## Comparing minimum direct gaps in crystals that contain boron

The table below collects the minimum direct gaps for 9 crystals that contain boron, computed with LAK in VASP. These calculations start from structures relaxed earlier with another method, namely PBE. As for the mean atomic mass, that's read straight off the formula rather than computed.

```json
[
  {"crystal": "B5AsP2N2 (Cm)", "mean atomic mass (u)": 21.89, "minimum direct gap (eV)": 0.738},
  {"crystal": "Ga2In3BN6 (P3m1)", "mean atomic mass (u)": 48.23, "minimum direct gap (eV)": 0.695},
  {"crystal": "Ga2InBP4 (P3m1)", "mean atomic mass (u)": 48.62, "minimum direct gap (eV)": 0.332},
  {"crystal": "Al3In2BN6 (P3m1)", "mean atomic mass (u)": 33.79, "minimum direct gap (eV)": 0.671},
  {"crystal": "AlBP2 (R3m)", "mean atomic mass (u)": 24.93, "minimum direct gap (eV)": 2.063},
  {"crystal": "Al2B3Sb5 (I-4m2)", "mean atomic mass (u)": 69.52, "minimum direct gap (eV)": 0.447},
  {"crystal": "Ga2BAs3 (P3m1)", "mean atomic mass (u)": 62.50, "minimum direct gap (eV)": 0.328},
  {"crystal": "RbBF4 (P4/mbm)", "mean atomic mass (u)": 28.71, "minimum direct gap (eV)": 6.910},
  {"crystal": "AlB3N4 (P3m1)", "mean atomic mass (u)": 14.43, "minimum direct gap (eV)": 5.899}
]
```

Broadly, crystals with a larger minimum direct gap have a lower mean atomic mass, though not every pair follows this. One exception is RbBF4 against B5AsP2N2: RbBF4 has the larger minimum direct gap (6.910 eV against 0.738 eV), yet its mean atomic mass is higher, 28.71 u against 21.89 u.

Here the calculations say nothing about whether each crystal can be made. Some of them exist only on paper.